For 7 films that contain oxygen we calculated surface energy, electron affinity, ionisation energy and band gap with r2SCAN+D3(BJ), using the unnamed plane-wave code, and collected the results in the table.

| crystal | crystal structure | film | surface energy (J/m²) | electron affinity (eV) | ionisation energy (eV) | band gap (eV) |
|---|---|---|---|---|---|---|
| CaRu2O6(11-20) | P-31m | 5.2 Å | 0.895 | 4.498 | 4.79 | 0.3 |
| Zn2SiO4(010) | Pbam | 9.4 Å | 1.399 | 3.133 | 5.77 | 2.6 |
| Al2O3(10-11) | R-3c | 9.9 Å | 2.757 | 2.867 | 7.39 | 4.5 |
| Li2VO2F(110) | C2/m | 7.9 Å | 1.490 | 2.550 | 3.19 | 0.6 |
| ZrHfO4(100) | Pmmn | 8.9 Å | 1.907 | 1.769 | 5.34 | 3.6 |
| LaSO(110) | Cmce | 10.7 Å | 1.158 | 1.610 | 3.80 | 2.2 |
| BeO(101) | P4_2/mnm | 11.6 Å | 2.131 | 1.227 | 7.51 | 6.3 |

- Of all entries, Al2O3(10-11) has the highest surface energy (2.757 J/m²) and CaRu2O6(11-20) the lowest surface energy (0.895 J/m²).
- In most pairs, the crystal with the larger band gap also has the higher surface energy.
- An exception appears with Zn2SiO4(010) (band gap 2.6 eV, surface energy 1.399 J/m²) and Li2VO2F(110) (band gap 0.6 eV, surface energy 1.490 J/m²): the crystal with the larger band gap, Zn2SiO4(010), has the lower surface energy.